**Calculated minimum direct gap, electron affinity and ionisation energy of films with (10-11) faces**

Below are 6 films with (10-11) faces with their minimum direct gap, electron affinity and ionisation energy. All values were calculated with r2SCAN+D3(BJ) using the unnamed plane-wave code.

\begin{tabular}{lrrrrr}
\hline
crystal & crystal structure & film & minimum direct gap (eV) & electron affinity (eV) & ionisation energy (eV) \\
\hline
MgZn2N2(10-11) & P-3m1 & 10.2 Å & 0.61 & 3.168 & 3.8 \\
Ca2SF2(10-11) & P-3m1 & 9.0 Å & 1.41 & 0.912 & 2.3 \\
GaInO3(10-11) & R-3 & 8.6 Å & 1.75 & 4.809 & 6.6 \\
ZnGeO3(10-11) & R-3 & 4.1 Å & 3.01 & 3.866 & 6.8 \\
LiNbO3(10-11) & R-3 & 13.0 Å & 4.13 & 3.564 & 7.7 \\
Al2O3(10-11) & R-3c & 4.0 Å & 4.33 & 3.131 & 7.3 \\
\hline
\end{tabular}

At 4.33 eV, the minimum direct gap of Al2O3(10-11) is the largest minimum direct gap here. The smallest minimum direct gap is that of MgZn2N2(10-11), at 0.61 eV. The minimum direct gap and the ionisation energy mostly move together, so a larger minimum direct gap usually means a higher ionisation energy. Not every pair fits. The minimum direct gap of Ca2SF2(10-11) is larger than that of MgZn2N2(10-11) (1.41 eV against 0.61 eV), and still the ionisation energy of Ca2SF2(10-11) is lower (2.3 eV against 3.8 eV).